## Films that contain zinc and their ionisation energy, electron affinity and minimum direct gap

Here are 15 films that contain zinc. The columns show ionisation energy, electron affinity and minimum direct gap. These are calculated values. The method is HSE06, and the program is VASP 6.6.1. Before these calculations, the structures were relaxed. The method for that step was PBEsol.

| crystal | crystal structure | film | ionisation energy (eV) | electron affinity (eV) | minimum direct gap (eV) |
|---|---|---|---|---|---|
| ZnCd2Te3(100) | I-4m2 | 9.0 Å | 5.698 | 3.350 | 2.3 |
| ZnCd2SeS2(100) | Imm2 | 8.1 Å | 6.556 | 3.731 | 2.8 |
| Zn5TeSeS3(100) | Imm2 | 3.9 Å | 5.579 | 2.804 | 2.8 |
| ZnCdTeSe(11-20) | R3m | 4.3 Å | 6.066 | 3.098 | 3.0 |
| Zn3Hg2SeS4(010) | Imm2 | 7.9 Å | 5.848 | 3.945 | 1.9 |
| Mg3ZnO4(11-20) | R-3m | 7.5 Å | 5.619 | 2.813 | 2.8 |
| Sr2Zn2AsPF2(100) | – | 8 Å, P at the surface | 3.992 | 2.161 | 1.8 |
| Zn2Hg2TeS3(11-20) | – | 8 Å, Te at the surface | 5.992 | 3.602 | 2.4 |
| Zn2CdSe2S(11-20) | P3m1 | 10.1 Å | 6.400 | 3.610 | 2.8 |
| SrZnAsF(100) | – | 8 Å, As at the surface | 4.027 | 2.272 | 1.8 |
| ZnSe(110) | zinc blende | 12.0 Å | 6.300 | 3.412 | 2.9 |
| CdZnS2(11-20) | R3m | 7.9 Å | 6.696 | 3.553 | 3.1 |
| MgZnO2(11-20) | P3m1 | 4.9 Å | 6.820 | 2.962 | 3.9 |
| Mg2ZnCdO4(11-20) | P3m1 | 5.0 Å | 6.622 | 3.335 | 3.3 |
| MgZnHgTe3(11-20) | P3m1 | 6.7 Å | 5.702 | 3.415 | 2.3 |

Averages help here. The 3 crystals that contain oxygen reach a mean minimum direct gap of 3.3 eV. The rest give a mean of 2.5 eV. Compare the ionisation energy with the minimum direct gap. Crystals with a higher ionisation energy mostly have a larger minimum direct gap too. This is a tendency, not a rule. An exception is Zn3Hg2SeS4(010) compared with Zn5TeSeS3(100). Its ionisation energy is higher: 5.848 eV versus 5.579 eV. Its minimum direct gap is smaller: 1.9 eV versus 2.8 eV.